# Project table of crystals of space group P-6m2 with c-axis product of resistivity and mean free path, formation energy and c-axis Drude plasma energy

What follows are 8 crystals of space group P-6m2 with their c-axis product of resistivity and mean free path, formation energy and c-axis Drude plasma energy. Every value comes from our own PBEsol calculations in VASP.

```
crystal  c-axis product of resistivity and mean free path (×10⁻¹⁶ Ω m²)  formation energy (eV/atom)  c-axis Drude plasma energy (eV)
CuRh3                                                               5.6                        0.08                              5.3
CoNiPd2                                                             7.8                        0.10                              5.5
Fe2CoNi                                                             8.9                        0.07                              4.5
Zn3Pt                                                               9.3                       -0.20                              8.0
Au2PdSn                                                            10.4                       -0.01                              6.1
PtRu3                                                              11.9                        0.00                              5.1
AlRu5                                                              22.6                       -0.11                              3.4
BaAlSi                                                             40.5                       -0.42                              2.4
```

The formation energy ranges from -0.42 eV/atom for BaAlSi up to 0.10 eV/atom for CoNiPd2. There is a rough trend in the table: a higher formation energy mostly comes with a smaller c-axis product of resistivity and mean free path. For PtRu3 and Zn3Pt the rule breaks down. The formation energy is 0.00 eV/atom for PtRu3 and -0.20 eV/atom for Zn3Pt, while the c-axis product of resistivity and mean free path is 11.9 ×10⁻¹⁶ Ω m² for PtRu3 and 9.3 ×10⁻¹⁶ Ω m² for Zn3Pt, so the c-axis product of resistivity and mean free path of PtRu3 is larger.